## Crystals of two elements: elastic constant C13, mean nearest-neighbour distance and Young's modulus

Listed below are 8 crystals of two elements. Their elastic constant C13, mean nearest-neighbour distance and Young's modulus were calculated in Quantum ESPRESSO with rev-vdW-DF2.

| crystal | structure | C13 (GPa) | mean nearest-neighbour distance (Å) | Young's modulus (GPa) |
|---|---|---|---|---|
| BP | R3m | -1 | 1.86 | 114.14 |
| HC | P-3m1 | 4 | 1.12 | 155.72 |
| PI3 | P6_3 | 5 | 2.52 | 16.46 |
| HgI2 | P4_2/nmc | 11 | 2.85 | 14.52 |
| WSe2 | R3m | 14 | 2.54 | 85.04 |
| PbSe | P6_3mc | 14 | 2.83 | 29.57 |
| WTe2 | R3m | 15 | 2.74 | 69.73 |
| BN | wurtzite | 57 | 1.57 | 858.96 |

- Mean nearest-neighbour distance is largest for HgI2 (2.85 Å) and smallest for HC (1.12 Å).
- Mostly, a crystal with a higher Young's modulus has a smaller mean nearest-neighbour distance.
- An exception is WTe2: its Young's modulus is higher than that of PI3 (69.73 GPa against 16.46 GPa), yet its mean nearest-neighbour distance is larger (2.74 Å against 2.52 Å).